Computed surface energy and work function of films that contain cadmium

The values of surface energy and work function below were calculated, not measured. They cover 12 films that contain cadmium and were obtained with PBE in GPAW.

```json
[
  {"crystal": "CdSe(001)", "crystal structure": "rock salt", "film": "17.2 Å", "surface energy (J/m²)": 0.22, "work function (eV)": 5.09},
  {"crystal": "In3Cd(0001)", "crystal structure": "P6_3/mmc", "film": "13.5 Å", "surface energy (J/m²)": 0.32, "work function (eV)": 3.81},
  {"crystal": "MgCd(110)", "crystal structure": "Pmma", "film": "5.5 Å", "surface energy (J/m²)": 0.49, "work function (eV)": 4.06},
  {"crystal": "Cd2CuAuPb2(110)", "crystal structure": "F222", "film": "4.8 Å", "surface energy (J/m²)": 0.50, "work function (eV)": 4.16},
  {"crystal": "CdPtPb(100)", "crystal structure": "P4/nmm", "film": "9.5 Å", "surface energy (J/m²)": 0.53, "work function (eV)": 4.03},
  {"crystal": "Mg3Cd(0001)", "crystal structure": "P6_3/mmc", "film": "7.6 Å", "surface energy (J/m²)": 0.59, "work function (eV)": 3.89},
  {"crystal": "LiCd(111)", "crystal structure": "Fd-3m", "film": "15.5 Å", "surface energy (J/m²)": 0.61, "work function (eV)": 3.10},
  {"crystal": "Li2MgCd(110)", "crystal structure": "Heusler", "film": "7.1 Å", "surface energy (J/m²)": 0.66, "work function (eV)": 3.67},
  {"crystal": "SrAlCdSi2(11-20)", "crystal structure": "P3m1", "film": "8.6 Å", "surface energy (J/m²)": 0.73, "work function (eV)": 4.04},
  {"crystal": "CdCu2Sn(11-20)", "crystal structure": "P-6m2", "film": "4.2 Å", "surface energy (J/m²)": 0.76, "work function (eV)": 4.18},
  {"crystal": "CdPt2Sn(11-20)", "crystal structure": "P-6m2", "film": "8.3 Å", "surface energy (J/m²)": 0.90, "work function (eV)": 4.52},
  {"crystal": "CdO(110)", "crystal structure": "rock salt", "film": "11.8 Å", "surface energy (J/m²)": 1.16, "work function (eV)": 4.95}
]
```

Between the surface energy and the work function, this table shows no clear connection.